# Crystals of four elements: formation energy and mean nearest-neighbour distance

The table lists the formation energy and mean nearest-neighbour distance of 10 crystals of four elements, calculated with PBEsol in VASP 6.6.1.

```
crystal      structure  formation energy (eV/atom)  mean nearest-neighbour distance (Å)
ZnCd5Bi2P2        Cmmm                        0.13                               2.5863
CsKPtC2           P2/m                       −0.03                               2.1673
SnPbTeSe          Pmm2                       −0.37                               2.9913
Li2AlCuAs2         R3m                       −0.44                               2.4400
NbAlP2Cl2         P2/m                       −0.51                               2.3190
Mn3Co3AsP2         P-6                       −0.56                               2.2739
Hf2Ti3CrN6         P-6                       −1.39                               2.0275
Mg2Zn9SnO12       P31m                       −1.63                               1.9860
Li2NiSiO4         Fmm2                       −2.05                               1.7570
RbK2Nb3O9         P3m1                       −2.62                               2.0730
```

The mean nearest-neighbour distance and the formation energy generally rise together across the table. Li2AlCuAs2 and CsKPtC2 run against this tendency: Li2AlCuAs2 has the larger mean nearest-neighbour distance (2.4400 Å against 2.1673 Å), yet its formation energy is lower (−0.44 eV/atom against −0.03 eV/atom).

RbK2Nb3O9 and Mg2Zn9SnO12 form a further exception: RbK2Nb3O9 has the larger mean nearest-neighbour distance (2.0730 Å against 1.9860 Å), yet its formation energy is lower than that of Mg2Zn9SnO12 (−2.62 eV/atom against −1.63 eV/atom). ZnCd5Bi2P2 shows the highest formation energy, 0.13 eV/atom, while RbK2Nb3O9 shows the lowest formation energy, −2.62 eV/atom.